The numbers below are calculated, not measured. They give density and degree of spin polarisation near the Fermi level for 11 crystals that contain manganese, from PBE runs in VASP 6.6.1.

| crystal | structure | density (g/cm³) | degree of spin polarisation (%) |
|---|---|---|---|
| MnFe3Pt4 | I4/mmm | 14.7 | 37.8 |
| MnCoRh6 | P-6m2 | 11.2 | 20.6 |
| Mn2FeSn | Ama2 | 8.6 | 19.2 |
| Mn3SnC | Pm-3m | 8.3 | 35.9 |
| Mn2FeSi | Heusler | 7.3 | 21.2 |
| MnSb | NiAs type | 7.2 | 6.5 |
| Mn2HN | R-3m | 6.8 | 16.9 |
| MnFeB2 | Amm2 | 6.7 | 28.6 |
| MnSb4 | C2/m | 6.5 | 22.3 |
| Mn2S3 | R-3c | 4.6 | 73.6 |
| MnCu2SnS4 | I-42m | 4.3 | 18.3 |

I looked for a relation between density and degree of spin polarisation near the Fermi level. In this table there isn't a clear one. Of all these crystals, MnFe3Pt4 has the highest density and MnCu2SnS4 the lowest. The values are 14.7 g/cm³ and 4.3 g/cm³.